The elastic constant C11, Drude plasma energy, product of resistivity and mean free path and shear modulus of 17 elemental crystals are given in the table. All of them were obtained from calculations with r2SCAN in the unnamed code.

| crystal | structure | C11 (GPa) | Drude plasma energy (eV) | resistivity × mean free path (×10⁻¹⁶ Ω m²) | shear modulus (GPa) |
|---|---|---|---|---|---|
| Os | hcp | 787.9 | 8.62 | 5.6 | 280.93 |
| Re | hcp | 644.3 | 7.67 | 6.1 | 181.23 |
| Rh | fcc | 451.6 | 10.32 | 3.2 | 165.93 |
| Tc | hcp | 513.3 | 8.33 | 4.9 | 144.37 |
| Hf | P6/mmm | 208.6 | 3.49 | 17.5 | 69.58 |
| Cu | fcc | 200.9 | 9.26 | 6.6 | 57.58 |
| Zr | hcp | 152.2 | 4.04 | 14.6 | 40.36 |
| Zr | fcc | 113.8 | 6.54 | 6.2 | 33.93 |
| Lu | hcp | 92.8 | 4.09 | 10.2 | 30.37 |
| Al | hcp | 143.1 | 12.75 | 4.9 | 30.17 |
| Ag | hcp | 143.6 | 9.25 | 8.5 | 30.14 |
| Ag | P6_3/mmc | 145.9 | 9.15 | 8.6 | 29.91 |
| Au | P6_3/mmc | 190.5 | 9.00 | 8.6 | 20.46 |
| Ti | bcc | 137.6 | 5.96 | 4.8 | 11.27 |
| Ca | fcc | 22.5 | 4.64 | 12.7 | 8.96 |
| Li | fcc | 15.4 | 6.91 | 9.6 | 5.40 |
| Li | bcc | 14.1 | 6.95 | 9.7 | 4.28 |

The shear modulus ranges from 4.28 GPa for Li (bcc) up to 280.93 GPa for Os. There is a tendency for a higher elastic constant C11 to go with a higher shear modulus. It is a tendency, not a strict rule. An example that does not fit is Au, whose elastic constant C11 of 190.5 GPa is higher than the 113.8 GPa of Zr (fcc), while its shear modulus, at 20.46 GPa, is lower than the 33.93 GPa of Zr (fcc).